### Crystals of space group R3m and their calculated bulk modulus and elastic constant C33

For this part of the work we calculated the bulk modulus and elastic constant C33 of 15 crystals of space group R3m, using SevenNet-l3i5 as implemented in SevenNet, and the results are collected in the table below.

| crystal | bulk modulus (GPa) | C33 (GPa) |
|---|---|---|
| Li3SbTe3S | 11.30 | 21.18 |
| Mn2ZnCdTe4 | 37.85 | 68.67 |
| Zr4SeS7 | 38.52 | 77.46 |
| Zn2Hg2TeSe2S | 44.67 | 81.52 |
| Zn3Cd2Te2S3 | 49.34 | 92.18 |
| Ga3In4As7 | 51.22 | 92.83 |
| Al4SbAs2P | 61.78 | 112.01 |
| Zn5Hg2SeS6 | 60.24 | 113.58 |
| Zn7SeS6 | 68.34 | 122.16 |
| AlGa4AsP4 | 71.45 | 136.60 |
| Al4AsP3 | 81.95 | 151.62 |
| GaInFeO4 | 132.67 | 217.79 |
| VMoC | 223.58 | 271.86 |
| V2CoNiSi8 | 168.98 | 302.93 |
| Zr2Hf3C4N | 232.22 | 411.71 |

In most cases, the crystals whose elastic constant C33 is higher are also those whose bulk modulus is higher. Against this trend, Zn5Hg2SeS6 combines a higher elastic constant C33 than Al4SbAs2P (113.58 GPa versus 112.01 GPa) with a bulk modulus that is lower (60.24 GPa versus 61.78 GPa). On average, the elastic constant C33 is 65.89 GPa among the 4 crystals that contain tellurium, compared with 182.78 GPa among the rest of the table.